### Computed mean nearest-neighbour distance and surface energy of selected films that contain oxygen

Listed below are 11 films that contain oxygen together with their mean nearest-neighbour distance and surface energy. All values were obtained from PET-MAD-S 1.6 calculations performed in UPET.

```json
[
  {"crystal": "SnPbO2(110)", "crystal structure": "Imma", "film": "5.9 Å", "mean nearest-neighbour distance (Å)": 2.156, "surface energy (J/m²)": 0.5},
  {"crystal": "ZrHfO4(110)", "crystal structure": "I4_1/a", "film": "5.4 Å", "mean nearest-neighbour distance (Å)": 2.049, "surface energy (J/m²)": 1.9},
  {"crystal": "Mg2ZnO3(10-10)", "crystal structure": "P-3m1", "film": "10.4 Å", "mean nearest-neighbour distance (Å)": 1.982, "surface energy (J/m²)": 2.9},
  {"crystal": "SrW2O6(010)", "crystal structure": "C2/m", "film": "8.8 Å", "mean nearest-neighbour distance (Å)": 1.913, "surface energy (J/m²)": 1.0},
  {"crystal": "Co3Pd2PtO6(100)", "crystal structure": "C2/m", "film": "19.0 Å", "mean nearest-neighbour distance (Å)": 1.887, "surface energy (J/m²)": 2.7},
  {"crystal": "LiNbO3(11-20)", "crystal structure": "R3c", "film": "10.3 Å", "mean nearest-neighbour distance (Å)": 1.873, "surface energy (J/m²)": 1.2},
  {"crystal": "AlCoO3(11-20)", "crystal structure": "R-3", "film": "9.6 Å", "mean nearest-neighbour distance (Å)": 1.832, "surface energy (J/m²)": 2.3},
  {"crystal": "VRuO4(010)", "crystal structure": "Cmmm", "film": "6.7 Å", "mean nearest-neighbour distance (Å)": 1.829, "surface energy (J/m²)": 0.6},
  {"crystal": "CaV2O6(110)", "crystal structure": "C2/m", "film": "10.4 Å", "mean nearest-neighbour distance (Å)": 1.753, "surface energy (J/m²)": 0.5},
  {"crystal": "GeO2(001)", "crystal structure": "P4_12_12", "film": "9.0 Å", "mean nearest-neighbour distance (Å)": 1.713, "surface energy (J/m²)": 1.7},
  {"crystal": "TaPO5(100)", "crystal structure": "P4/nmm", "film": "16.2 Å", "mean nearest-neighbour distance (Å)": 1.612, "surface energy (J/m²)": 1.5}
]
```

AlCoO3(11-20) and VRuO4(010) have nearly the same mean nearest-neighbour distance (1.832 Å and 1.829 Å) but clearly different values of the surface energy (2.3 J/m² and 0.6 J/m²). In this table, the mean nearest-neighbour distance and the surface energy show no clear relation.